## Comparing change in volume per atom and density of states near the Fermi level among point defects in crystals that contain lithium

The table below lists the change in volume per atom and density of states near the Fermi level of 7 point defects in crystals that contain lithium. All values were calculated with r2SCAN in VASP 6.6.1.

| crystal | crystal structure | defect | change in volume (%) | DOS within 0.4 eV of the Fermi level (states/eV per atom) |
|---|---|---|---|---|
| LiHg | CsCl type | Zr-doped, cell of 32 atoms | 2.108 | 0.37 |
| LiNiO2 | I4_1/amd | Mg-doped, cell of 32 atoms | 1.787 | 0.29 |
| LiAlGe | half-Heusler | As-doped, cell of 48 atoms | -0.202 | 0.09 |
| LiPd2Sn | Heusler | Co-doped, cell of 32 atoms | -0.545 | 0.36 |
| LiAl2Rh | Heusler | Si-doped, cell of 32 atoms | -0.672 | 0.34 |
| Li | bcc | Ag-doped, cell of 54 atoms | -2.153 | 0.45 |
| Li6AlCu | P-6m2 | 8.33% Ag | -2.789 | 0.34 |

The density of states near the Fermi level ranges from 0.09 states/eV per atom for As-doped LiAlGe to 0.45 states/eV per atom for Ag-doped Li. In this table, change in volume per atom and density of states near the Fermi level show no clear relation to each other. Of the crystals in the table, 3 contain aluminium. Their mean density of states near the Fermi level is 0.26 states/eV per atom, whereas the remaining crystals have a mean of 0.37 states/eV per atom.